Here we collect the distance to the site's neighbours, substitution energy and density of states near the Fermi level of 8 silver-doped crystals. The values come from calculations with r2SCAN, run in VASP.

```
crystal    crystal structure                      defect  mean distance to neighbours (Å)  substitution energy (eV)  DOS within 0.4 eV of the Fermi level (states/eV per atom)
Ru2B3               P6_3/mmc  Ag-doped, cell of 40 atoms                           2.2798                       4.4                                                        0.2
NiPtSi2                 P4mm  Ag-doped, cell of 32 atoms                           2.5814                       2.6                                                        0.3
Al5Ni2              P6_3/mmc  Ag-doped, cell of 28 atoms                           2.5814                       2.7                                                        0.3
FePdSi4                 R-3m  Ag-doped, cell of 24 atoms                           2.6085                       2.1                                                        0.3
Zr3Ti2Si3           P6_3/mcm  Ag-doped, cell of 32 atoms                           2.7917                       2.3                                                        0.6
YIr2             cubic Laves  Ag-doped, cell of 24 atoms                           2.7205                       1.3                                                        0.6
Fe                       bcc  Ag-doped, cell of 32 atoms                           2.5763                       1.2                                                        0.7
ZnPd6Pb               P4/mmm  Ag-doped, cell of 32 atoms                           2.8214                       1.0                                                        0.8
```

Crystals with a higher density of states near the Fermi level mostly have a lower substitution energy. Ag-doped Zr3Ti2Si3 and Ag-doped FePdSi4 break the pattern. The density of states near the Fermi level is 0.6 states/eV per atom for Ag-doped Zr3Ti2Si3 and 0.3 states/eV per atom for Ag-doped FePdSi4. The substitution energy is 2.3 eV for Ag-doped Zr3Ti2Si3 and 2.1 eV for Ag-doped FePdSi4, so that of Ag-doped Zr3Ti2Si3 is higher. Of all crystals here, Ag-doped ZnPd6Pb has the highest density of states near the Fermi level, with 0.8 states/eV per atom. At the other end is Ag-doped Ru2B3, with 0.2 states/eV per atom.

The defects are neutral. Their energies are for atoms exchanged with the pure elements.